### Density of states near the Fermi level, mean nearest-neighbour distance, surface energy and work function in films with (010) faces

Calculations with PBEsol in the unnamed plane-wave code give the density of states near the Fermi level, mean nearest-neighbour distance, surface energy and work function shown here. The set holds 7 films with (010) faces.

```
crystal        crystal structure   film  DOS within 0.2 eV of the Fermi level (states/eV per atom)  mean nearest-neighbour distance (Å)  surface energy (J/m²)  work function (eV)
AlSb(010)                     Cm  9.6 Å                                                      0.230                               2.6950                  0.394                 4.3
NiCuAgSn(010)             P2_1/m  8.6 Å                                                      0.477                               2.5867                  1.106                 4.6
NiPdGe2(010)              P2_1/m  3.5 Å                                                      0.611                               2.3982                  1.290                 4.9
TiAl4Co(010)                Amm2  9.8 Å                                                      0.674                               2.5119                  1.728                 4.3
Hf2NbVN4(010)                 Cm  4.7 Å                                                      0.650                               2.0551                  2.821                 3.7
UReB4(010)                  Cmmm  9.3 Å                                                      0.727                               1.9811                  3.035                 3.2
CoIr2Ru(010)                  Cm  4.0 Å                                                      1.644                               2.4348                  3.326                 4.9
```

- At the top of the range is AlSb(010), with the largest mean nearest-neighbour distance: 2.6950 Å. At the bottom is UReB4(010), with 1.9811 Å.
- Crystals with a higher surface energy mostly have a smaller mean nearest-neighbour distance. The trend is not strict.
- Not every crystal fits. CoIr2Ru(010) has a higher surface energy than Hf2NbVN4(010) (3.326 J/m² against 2.821 J/m²), but a larger mean nearest-neighbour distance (2.4348 Å against 2.0551 Å).